# Point defects in crystals that contain tellurium, calculated distance to the site's neighbours and change in volume per atom

The table lists the distance to the site's neighbours and change in volume per atom of 20 point defects in crystals that contain tellurium, as calculated with PBE+D3(BJ) in CP2K.

```
crystal      crystal structure                                            defect  mean distance to neighbours (Å)  change in volume (%)
Zn6TeSeS4                 P3m1                                          4.17% Al                             2.36                   0.9
Cd4Te3Se                   R3m                         P-doped, cell of 32 atoms                             2.53                  −1.1
MgZn2Cd2Te5               Imm2                                            20% As                             2.56                  −4.7
Hg2TeS                    P3m1                        Ga-doped, cell of 36 atoms                             2.56                  −0.7
AlCuTe2                  I-42d                        Zn-doped, cell of 32 atoms                             2.64                  −0.2
ZnTe               zinc blende                                           3.7% Al                             2.66                   0.8
Cd4TeSe2S                 P3m1                        In-doped, cell of 32 atoms                             2.66                   1.2
GaInTeSe                   R3m                                            25% Si                             2.67                  −0.9
CdTe                    P3_121                        Sb-doped, cell of 24 atoms                             2.79                  −0.1
BiSbTe3                     Cm                                          16.7% As                             2.81                  −4.6
In2TeSe                    R3m                        Sb-doped, cell of 28 atoms                             2.83                   0.7
BiSb3Te5S                  R3m                        Se-doped, cell of 40 atoms                             2.85                  −0.7
Bi2TeSe2                  R-3m                                          7.14% As                             2.86                  −0.6
Cd2TeSe                   P3m1                        Cl-doped, cell of 36 atoms                             2.87                   1.3
InSb3Te3Se3                R3m                                          16.7% Sn                             2.95                  −0.6
Sb2TeSe2                   R3m  14.3% Bi, +2% biaxial strain in the (0001) plane                             3.02                  −0.3
Te                      P3_121                                          11.1% Sb                             3.06                  −2.9
Sb4Te5Se                  R-3m                        Pb-doped, cell of 30 atoms                             3.11                   0.3
In2BiSbTe6                  Cm                        Pb-doped, cell of 30 atoms                             3.15                   0.4
Sb2Te2Se                  R-3m                                             25% I                             3.22                   2.9
```

The largest distance to the site's neighbours in the table is found for Sb2Te2Se with 25% I (3.22 Å), the smallest for Zn6TeSeS4 with 4.17% Al (2.36 Å). No clear relation between distance to the site's neighbours and change in volume per atom is seen in this table.